A table of elastic constant C13 and maximum zone-centre phonon frequency without LO shift for crystals that contain molybdenum

The table below lists the elastic constant C13 and maximum zone-centre phonon frequency without LO shift of 8 crystals that contain molybdenum, all calculated with PBEsol in the unnamed code.

```
crystal   structure  C13 (GPa)  max. phonon at Γ, no LO shift (cm⁻¹)
WMo7N8        P-6m2     222.27                                626.92
NbMoN2        P-6m2     217.21                                576.30
AlNiRuMo       P4mm     191.67                                325.62
AlMo3        P4/mmm     190.81                                346.77
Zr3MoN4       P-6m2     184.83                                615.66
TiNb2Mo3     P4/mmm     155.96                                275.23
TaPtMo2    P4_2/mmc     149.87                                269.50
Nb5WMo4      P4/mmm     148.87                                260.90
```

WMo7N8 stands out with the highest elastic constant C13 in the table (222.27 GPa), while the lowest elastic constant C13 belongs to Nb5WMo4 (148.87 GPa). As a rule, though not without exceptions, the crystals whose maximum zone-centre phonon frequency without LO shift is higher also have a higher elastic constant C13. One exception is worth pointing out: Zr3MoN4 has a higher maximum zone-centre phonon frequency without LO shift than AlNiRuMo (615.66 cm⁻¹ against 325.62 cm⁻¹), but its elastic constant C13 is lower, 184.83 GPa compared with 191.67 GPa. Averaged over the 3 crystals that contain nitrogen, the elastic constant C13 is 208.10 GPa. For the remaining crystals the average is 167.44 GPa.